Calculated shear modulus, longitudinal speed of sound, elastic constant C12 and maximum zone-centre phonon frequency without LO shift of crystals of three elements

The table covers 9 crystals of three elements. Its columns give the shear modulus, longitudinal speed of sound, elastic constant C12 and maximum zone-centre phonon frequency without LO shift, as calculated with PET-OMat-S in UPET 0.3.1.

| crystal | shear modulus (GPa) | longitudinal speed of sound (km/s) | C12 (GPa) | max. phonon at Γ, no LO shift (cm⁻¹) |
|---|---|---|---|---|
| Ta2AlC (R3m) | 111 | 5.4 | 106.92 | 655.1 |
| ScTiN2 (P4/mmm) | 161 | 9.6 | 132.97 | 581.0 |
| RbOs2S6 (Fd-3m) | 29 | 4.4 | 38.35 | 436.9 |
| Mn4Co3Ni (P4/mmm) | 83 | 5.8 | 123.61 | 291.1 |
| Co2NiCu (P-6m2) | 75 | 5.6 | 156.63 | 279.1 |
| TaCoSn (half-Heusler) | 79 | 4.9 | 97.97 | 246.1 |
| Pb2SeS (R-3m) | 24 | 3.2 | 27.16 | 182.4 |
| GdYSb2 (R-3m) | 30 | 3.8 | 30.14 | 160.2 |
| LaTlSe2 (R-3m) | 18 | 3.0 | 19.90 | 146.9 |

The lowest longitudinal speed of sound is found for LaTlSe2, with 3.0 km/s. The highest is found for ScTiN2, with 9.6 km/s. The table shows a tendency. The higher the elastic constant C12, the higher the longitudinal speed of sound, in most cases. Co2NiCu goes against this tendency when set beside ScTiN2. Its elastic constant C12 is higher (156.63 GPa against 132.97 GPa). Its longitudinal speed of sound is lower (5.6 km/s against 9.6 km/s).